## Computed values of heat capacity at 300 K and longitudinal speed of sound for crystals with the antifluorite structure

Listed in the table are the heat capacity at 300 K and longitudinal speed of sound of 11 crystals with the antifluorite structure, computed with PBE using the VASP 6.6.1 code.

| crystal | isobaric heat capacity at 300 K (J/(K·mol of atoms)) | longitudinal speed of sound (km/s) |
|---|---|---|
| Be2C | 13.01 | 14.377 |
| Li2O | 18.15 | 9.261 |
| Na2S | 24.32 | 5.360 |
| Li2S | 21.63 | 7.194 |
| Be2B | 15.75 | 12.167 |
| Al2Pt | 23.37 | 4.810 |
| Al2Cu | 23.23 | 6.470 |
| Ir2P | 23.45 | 5.069 |
| Mg2Ge | 23.68 | 5.934 |
| Na2O | 23.27 | 6.043 |
| Ru2P | 23.80 | 5.915 |

At one end of the range is Be2C, whose longitudinal speed of sound is highest in the table at 14.377 km/s, and at the other end is Al2Pt, whose longitudinal speed of sound is lowest, at 4.810 km/s. A higher heat capacity at 300 K and a lower longitudinal speed of sound tend to go together in these crystals, even if not every crystal fits the pattern. Not every pair follows this pattern. Compare Ru2P and Al2Pt: Ru2P has the higher heat capacity at 300 K, 23.80 J/(K·mol of atoms) to 23.37 J/(K·mol of atoms), and still its longitudinal speed of sound, 5.915 km/s, is higher than the 4.810 km/s of Al2Pt.